## Results for crystals of three elements: mean nearest-neighbour distance and density

The mean nearest-neighbour distance and density given here for 11 crystals of three elements were obtained by calculation, with LDA as the method and GPAW 26.7.0 as the code. No calculation is needed for the mean atomic mass, since it follows from the formula alone.

| crystal | structure | mean nearest-neighbour distance (Å) | mean atomic mass (u) | density (g/cm³) |
|---|---|---|---|---|
| Al4AsP3 | Cm | 2.3617 | 34.47 | 2.77 |
| LiMg2Ga | Heusler | 2.8267 | 31.32 | 2.99 |
| ZrTiS4 | P-4m2 | 2.4533 | 44.56 | 4.04 |
| Ti3GeO8 | Imm2 | 1.8163 | 28.69 | 4.22 |
| Rb2PdTe2 | Immm | 2.9945 | 106.51 | 5.46 |
| Sr2FeI6 | Fm-3m | 2.7951 | 110.28 | 5.79 |
| ZnGeN2 | P3m1 | 1.8639 | 41.51 | 6.17 |
| HfSeS | P-3m1 | 2.5525 | 96.51 | 7.27 |
| SrTaO3 | cubic perovskite | 2.1550 | 63.31 | 8.34 |
| NbMoAs2 | Imm2 | 2.5443 | 84.67 | 8.72 |
| Hf2InAg | P4mm | 2.9262 | 144.92 | 12.30 |

Among all entries, Rb2PdTe2 shows the largest mean nearest-neighbour distance and Ti3GeO8 the smallest mean nearest-neighbour distance, with values of 2.9945 Å and 1.8163 Å respectively. The two properties tend to move together: where the mean nearest-neighbour distance is larger, the mean atomic mass is usually higher too. Not every pair fits the tendency. The mean nearest-neighbour distance of LiMg2Ga (2.8267 Å) is larger than that of SrTaO3 (2.1550 Å), but the mean atomic mass of LiMg2Ga, 31.32 u, is lower than the 63.31 u found for SrTaO3. With mean nearest-neighbour distance values of 2.8267 Å and 2.7951 Å, LiMg2Ga and Sr2FeI6 are close in this respect, but their mean atomic mass values of 31.32 u and 110.28 u set them clearly apart.